**Point defects in crystals that contain oxygen: maximum atomic spin moment, maximum gap near the Fermi level and distance to the site's neighbours**

Each row of the table is one of 16 point defects in crystals that contain oxygen, and the columns give its maximum atomic spin moment, maximum gap near the Fermi level and distance to the site's neighbours. The numbers were calculated in the unnamed code with PBEsol.

| crystal | crystal structure | defect | max. spin moment of an atom (μB) | max. gap near the Fermi level (eV) | mean distance to neighbours (Å) |
|---|---|---|---|---|---|
| CO2 | P3_121 | Al-doped, cell of 54 atoms | 0.05 | 6.122 | 1.700 |
| YAlO3 | Pnma | Zn-doped, cell of 40 atoms | 0.14 | 5.432 | 2.015 |
| ZrSiO4 | I4_1/a | In-doped, cell of 60 atoms | 0.07 | 4.207 | 2.011 |
| HfGeO4 | F-43m | Ga-doped, cell of 24 atoms | 0.18 | 4.180 | 1.831 |
| SiO2 | rutile | 25% Na | 0.57 | 3.989 | 2.205 |
| CaZnC2O6 | R-3 | Al-doped, cell of 40 atoms | 0.13 | 3.772 | 1.769 |
| ZrO2 | P2_1/c | 25% Lu | 0.22 | 3.609 | 2.228 |
| ScNbO4 | P2/c | Ge-doped, cell of 48 atoms | 0.22 | 3.370 | 1.919 |
| K3NbO8 | I-42m | 16.7% Ca | 0.23 | 2.707 | 2.752 |
| CaSeO4 | I4_1/a | F-doped, cell of 24 atoms | 0.16 | 2.496 | 2.205 |
| YCd2BiBr2O4 | Pm | 25% S | 0.37 | 2.441 | 2.504 |
| Cs6Cl4O | R-3c | S-doped, cell of 44 atoms | 0.22 | 2.405 | 3.511 |
| Ba2ZrO4 | I4/mmm | V-doped, cell of 35 atoms | 0.75 | 1.692 | 1.960 |
| MgZnO2 | P3m1 | 2.78% N | 0.44 | 1.311 | 1.977 |
| In2O3 | R-3c | 6.25% Li | 0.18 | 1.300 | 2.238 |
| GeO2 | rutile | 12.5% Fe | 1.48 | 0.480 | 1.870 |

The maximum gap near the Fermi level ranges from 0.480 eV for GeO2 with 12.5% Fe to 6.122 eV for Al-doped CO2. As a rule, the maximum atomic spin moment is smaller where the maximum gap near the Fermi level is larger. This is a tendency, not a strict law. Compare SiO2 with 25% Na with In2O3 with 6.25% Li. Although SiO2 with 25% Na has the larger maximum gap near the Fermi level (3.989 eV, against 1.300 eV), its maximum atomic spin moment of 0.57 μB is larger than the 0.18 μB of In2O3 with 6.25% Li.